We report here the density, lattice parameter a, band gap and lattice parameter b of 11 crystals of space group Pm that contain nitrogen, as calculated at the PBE level in ABINIT. Calculations of this kind do not show whether all of these crystals can be made, and some of them exist only on paper.

```
crystal     density (g/cm³)  a (Å)  band gap (eV)  b (Å)
Sc3GaN4                 4.1  4.538          1.196  3.619
GaAl3N4                 3.9  5.085          3.393  3.152
Ga3AlN4                 5.3  5.198          2.232  3.198
Al2GaInN4               5.0  5.269          1.565  3.248
Al3BP2N2                2.8  5.343          0.612  3.380
Al2GaBP2N2              3.4  5.410          0.852  3.385
AlIn3N4                 6.1  5.615          0.323  3.450
GaIn3N4                 6.5  5.662          0.000  3.485
Al3GaP2N2               3.3  5.712          0.645  3.495
Ga2In2AsN3              6.1  5.860          0.000  3.584
Al3InP2N2               3.6  5.931          0.000  3.521
```

In general, the band gap tends to be smaller where the lattice parameter a is larger. This tendency is not without exceptions. Ga3AlN4 has a larger lattice parameter a than Sc3GaN4 (5.198 Å against 4.538 Å), yet its band gap is larger (2.232 eV against 1.196 eV). Another departure from the tendency concerns Al3GaP2N2 and AlIn3N4, with lattice parameter a values of 5.712 Å and 5.615 Å and band gap values of 0.645 eV and 0.323 eV, respectively, so that the larger lattice parameter a is here accompanied by the larger band gap. Of the crystals considered, Al3InP2N2 has the largest lattice parameter a, at 5.931 Å, whereas Sc3GaN4, at 4.538 Å, has the smallest.